## Table of change in volume per atom, distance to the site's neighbours and maximum gap near the Fermi level for point defects in crystals that contain tungsten

The data set covers 9 point defects in crystals that contain tungsten. For each of them the change in volume per atom, distance to the site's neighbours and maximum gap near the Fermi level were calculated in GPAW with PBE+D3(BJ), and the results are listed in the table.

```
crystal	crystal structure	defect	change in volume (%)	mean distance to neighbours (Å)	max. gap near the Fermi level (eV)
WMo3S8	P-6m2	8.33% Re	-0.421	2.39	0.40
WMoSe2S2	P3m1	Ti-doped, cell of 24 atoms	0.230	2.46	0.41
W4Se3S5	P3m1	Mo-doped, cell of 36 atoms	-0.054	2.47	0.47
W4Se5S3	P3m1	Mo-doped, cell of 36 atoms	-0.050	2.52	0.71
W2Se3S	P3m1	As-doped, cell of 24 atoms	0.071	2.53	0.52
WMo3Se8	P-6m2	Ta-doped, cell of 36 atoms	0.333	2.56	0.58
W3Se2S4	P3m1	Br-doped, cell of 36 atoms	0.681	2.64	0.52
WMoSe4	P-6m2	In-doped, cell of 24 atoms	2.914	2.69	0.44
WS2	P6_3/mmc	Te-doped, cell of 24 atoms	2.898	2.70	0.80
```

Among the crystals listed, the largest change in volume per atom belongs to In-doped WMoSe4 (2.914 %) and the smallest change in volume per atom to WMo3S8 with 8.33% Re (-0.421 %). Looking at the distance to the site's neighbours and the change in volume per atom side by side, the two tend to increase together: a larger distance to the site's neighbours mostly comes with a larger change in volume per atom. One departure from this trend is Mo-doped W4Se5S3: its distance to the site's neighbours of 2.52 Å is larger than that of Ti-doped WMoSe2S2 (2.46 Å), yet its change in volume per atom, -0.050 %, is smaller than the 0.230 % of Ti-doped WMoSe2S2.